How crystals of space group I-4 compare in elastic constant C11 and minimum optical phonon frequency

For 11 crystals of space group I-4, we calculate the elastic constant C11 and minimum optical phonon frequency with SevenNet-l3i5, running the calculations in SevenNet, and collect the results in the table below.

```
crystal     C11 (GPa)  min. optical phonon at Γ (cm⁻¹)
Mg4NbInO8      104.07                             99.8
YNbGe2O8       334.64                            134.1
HfGe2SnO8      361.27                            109.4
MgCdPb2Sb4      36.10                             30.1
W2SiGeO8       372.20                             85.8
MgBeGe2As4      72.18                             57.8
Si4GeC5        333.06                            240.7
Cd2SiSnP4       80.01                             61.3
Sn9C            54.73                             33.9
AlTlCdTe4       31.69                             42.6
ScSbO4          34.59                             77.1
```

Where the minimum optical phonon frequency is higher, the elastic constant C11 tends to be higher too. Compare Si4GeC5 with W2SiGeO8. The minimum optical phonon frequency is higher for Si4GeC5, 240.7 cm⁻¹ against 85.8 cm⁻¹, and still the elastic constant C11 of Si4GeC5 is lower: 333.06 GPa against 372.20 GPa. Compare AlTlCdTe4 with MgCdPb2Sb4 and the rule fails again. The minimum optical phonon frequency is higher for AlTlCdTe4, 42.6 cm⁻¹ rather than 30.1 cm⁻¹. The elastic constant C11, however, is lower for AlTlCdTe4: 31.69 GPa, where MgCdPb2Sb4 has 36.10 GPa. The elastic constant C11 ranges from 31.69 GPa for AlTlCdTe4 up to 372.20 GPa for W2SiGeO8. Among the crystals, 5 contain germanium. Their mean elastic constant C11 is 294.67 GPa, against 56.87 GPa for all the others.